Computed defect formation energy and density of states near the Fermi level of indium vacancies

For 12 indium vacancies I ran PBE calculations in GPAW. The table gives the resulting defect formation energy and density of states near the Fermi level.

```
crystal     crystal structure                                       defect  defect formation energy (eV)  DOS within 0.4 eV of the Fermi level (states/eV per atom)
InCu2Ag3                P-6m2                 In vacancy, cell of 23 atoms                          -0.4                                                      0.303
Sr2GaIn2Pb               P3m1  In vacancy (next to 3 Pb), cell of 23 atoms                           0.3                                                      0.502
Al3In                  I4/mmm                 In vacancy, cell of 35 atoms                           0.3                                                      0.461
In2SbAs                  R-3m                 In vacancy, cell of 27 atoms                           0.5                                                      0.457
In2Ni3S2                 R-3m   In vacancy (8-fold site), cell of 27 atoms                           1.2                                                      0.495
InAgAu3                  P3m1                 In vacancy, cell of 29 atoms                           1.4                                                      0.352
InMo6As                  Pm-3                 In vacancy, cell of 31 atoms                           1.5                                                      0.563
AgInTe2                   R3m                 In vacancy, cell of 27 atoms                           1.5                                                      0.352
KIn9Co2                P6/mmm   In vacancy (2-fold site), cell of 23 atoms                           1.6                                                      0.567
InAuPd3Sn                P3m1                 In vacancy, cell of 35 atoms                           1.7                                                      0.439
Nb2InC               P6_3/mmc                 In vacancy, cell of 31 atoms                           2.1                                                      0.475
GaIn2SbAs2               P3m1  In vacancy (next to 4 As), cell of 23 atoms                           2.9                                                      0.360
```

The In vacancy in KIn9Co2 has the highest density of states near the Fermi level in the table, 0.567 states/eV per atom. The In vacancy in InCu2Ag3 has the lowest, 0.303 states/eV per atom. The density of states near the Fermi level does not track the defect formation energy here, as far as I can see. The 3 crystals that contain silver have a mean density of states near the Fermi level of 0.336 states/eV per atom. The others average 0.480 states/eV per atom.

The energies assume neutral defects. Atoms added or removed come from or go to the pure elements.